For 18 crystals of three elements I calculated the maximum atomic spin moments with r2SCAN, using VASP, and collected the results below. Mean atomic mass is listed for reference. It follows from the formula.

| crystal | structure | max. spin moment of an atom (μB) | mean atomic mass (u) |
|---|---|---|---|
| TiCoGe | P-62m | 0.7 | 60 |
| Ga4CoIr3 | Im-3m | 1.2 | 114 |
| ZrNiO3 | R3c | 1.6 | 40 |
| ZnNi3O4 | Pm-3m | 1.7 | 38 |
| YCo4B | P6/mmm | 1.9 | 56 |
| NbCo2Ir | Heusler | 1.9 | 101 |
| VNiAs | half-Heusler | 1.9 | 62 |
| Nb4VSe8 | P6_3/mmc | 2.0 | 81 |
| MgMnO3 | cubic perovskite | 2.7 | 25 |
| Fe2CoGe | F-43m | 2.8 | 61 |
| V2CrRh5 | Amm2 | 2.9 | 84 |
| Fe4Ni4Ir | I4/mmm | 3.0 | 72 |
| MnGaRu2 | Heusler | 3.1 | 82 |
| Cr2CdSe4 | spinel | 3.2 | 76 |
| TlFeO3 | R-3c | 4.2 | 62 |
| Ti2MnO4 | spinel | 4.3 | 31 |
| MnCr2O4 | spinel | 4.4 | 32 |
| GdGa3O6 | C2/m | 6.7 | 46 |

Maximum atomic spin moment and mean atomic mass don't follow each other in any obvious way here. GdGa3O6 has the largest maximum atomic spin moment in the table at 6.7 μB, and TiCoGe the smallest at 0.7 μB.